**Density and lattice parameter a across crystals of space group P31m**

I ran LDA calculations in GPAW for 12 crystals of space group P31m. The table gives their density and lattice parameter a.

| crystal | density (g/cm³) | a (Å) |
|---|---|---|
| B6AsP2N3 | 3.84 | 4.9989 |
| AlIn2B3N6 | 5.53 | 5.1021 |
| AlGa5N6 | 5.63 | 5.5044 |
| Zn3SiGe2C3S3 | 4.90 | 5.7759 |
| GeSn5C6 | 6.92 | 6.0011 |
| Hf3TiSi2C6 | 7.74 | 6.0776 |
| Ge2SnSe3S3 | 5.20 | 6.1502 |
| Hf3Ti2SiC6 | 7.93 | 6.2791 |
| Mg3ICl5 | 2.96 | 6.3115 |
| Al5BP6 | 2.49 | 6.4490 |
| Cd2Hg3PbSe3S3 | 6.95 | 7.4462 |
| CdHg3Pb2Se3S3 | 7.01 | 7.6418 |

In this set, the lattice parameter a doesn't follow the density in any clear direction. CdHg3Pb2Se3S3 comes out with the largest lattice parameter a, 7.6418 Å. At the other end is B6AsP2N3, with 4.9989 Å. With 6.92 g/cm³ and 7.01 g/cm³, GeSn5C6 and CdHg3Pb2Se3S3 are close in density. In lattice parameter a they are not, at 6.0011 Å against 7.6418 Å.

With LDA, volumes usually come out slightly too small. The densities come out slightly too high as a result.